For 10 point defects in crystals that contain selenium, the defect formation energy and maximum shift of a host atom given here were computed at the PET-OMat-S+D3(BJ) level using UPET.

<table>
<tr><th>crystal</th><th>crystal structure</th><th>defect</th><th>defect formation energy (eV)</th><th>max. shift of a host atom (Å)</th></tr>
<tr><td>Ga3InSe4</td><td>P3m1</td><td>In interstitial, −1% biaxial strain in the (0001) plane, cell of 33 atoms</td><td>1.6</td><td>0.5</td></tr>
<tr><td>Na4Ag4Te2SeS</td><td>I4mm</td><td>Te vacancy, cell of 23 atoms</td><td>2.1</td><td>0.4</td></tr>
<tr><td>WSeS</td><td>C2/m</td><td>W vacancy (site 1 of 2), cell of 23 atoms</td><td>5.3</td><td>0.4</td></tr>
<tr><td>Al2TeSe</td><td>R3m</td><td>Al interstitial, cell of 29 atoms</td><td>1.3</td><td>0.3</td></tr>
<tr><td>Bi4Te3Se3</td><td>R3m</td><td>Se-on-Bi antisite (site 1 of 4), cell of 30 atoms</td><td>1.9</td><td>0.2</td></tr>
<tr><td>Ga7InSe8</td><td>P3m1</td><td>In-on-Ga antisite (site 7 of 7), cell of 48 atoms</td><td>0.2</td><td>0.2</td></tr>
<tr><td>TiSnSeS3</td><td>P3m1</td><td>Ti-on-Sn antisite, +1.6% biaxial strain in the (0001) plane, cell of 24 atoms</td><td>-2.1</td><td>0.1</td></tr>
<tr><td>Cd6Se5S</td><td>P3m1</td><td>S-on-Se antisite (site 4 of 5), cell of 36 atoms</td><td>-0.3</td><td>0.1</td></tr>
<tr><td>CrWSe2S2</td><td>P3m1</td><td>Cr-on-W antisite, cell of 24 atoms</td><td>0.3</td><td>0.1</td></tr>
<tr><td>BiSb3Te3Se3</td><td>R3m</td><td>Sb-on-Se antisite (next to 3 Sb), cell of 30 atoms</td><td>0.7</td><td>0.1</td></tr>
</table>

Among the crystals listed, the W vacancy in WSeS has the highest defect formation energy, at 5.3 eV, while the Ti-on-Sn antisite in TiSnSeS3 has the lowest, at -2.1 eV. Taken as a whole, the entries with a larger maximum shift of a host atom also show a higher defect formation energy in most cases. A case that does not fit is the comparison of the In-on-Ga antisite in Ga7InSe8 (maximum shift of a host atom 0.2 Å, defect formation energy 0.2 eV) with the Sb-on-Se antisite in BiSb3Te3Se3 (maximum shift of a host atom 0.1 Å, defect formation energy 0.7 eV), where the larger maximum shift of a host atom is accompanied by a lower defect formation energy.

The defect energies are for neutral defects, with atoms exchanged with the pure elements.